## Survey of formation energy and volume per atom in crystals of three elements

This table brings together the formation energy and volume per atom of 10 crystals of three elements. The numbers come from calculations with PBE in VASP. The column with the mean atomic mass needs no calculation, since it follows from the chemical formula.

```
crystal	formation energy (eV/atom)	volume per atom (Å³)	mean atomic mass (u)
In5BN6 (P3m1)	0.224	14.54	55.75
Nb6HgSn (Pm-3)	-0.002	18.68	109.59
FeCoSn2 (P2/m)	-0.025	17.51	88.05
MnGa2Ge (P4_2/mnm)	-0.134	16.56	66.75
SrCo3P (P4/nmm)	-0.196	15.51	59.08
In3AsP2 (C222_1)	-0.233	27.45	80.22
Pr7Co4Pb13 (P4/m)	-0.282	26.91	163.15
Sm3Cr2P3 (Cmcm)	-0.888	19.52	81.00
ZrWN2 (P-6)	-1.003	11.87	75.77
Si2GeO6 (C2/c)	-2.325	11.28	24.98
```

At the top of the range, the volume per atom of In3AsP2 is largest, at 27.45 Å³. At the bottom sits Si2GeO6, with 11.28 Å³. Crystals with a larger volume per atom mostly have a higher mean atomic mass as well, though the trend is not strict.

An exception to this trend shows up with In3AsP2 and Nb6HgSn. Although In3AsP2 has the larger volume per atom of the two (27.45 Å³ against 18.68 Å³), its mean atomic mass is lower, at 80.22 u against 109.59 u. The same happens with SrCo3P and ZrWN2. Although SrCo3P has the larger volume per atom of the two (15.51 Å³ versus 11.87 Å³), its mean atomic mass is lower, with 59.08 u for SrCo3P against 75.77 u for ZrWN2.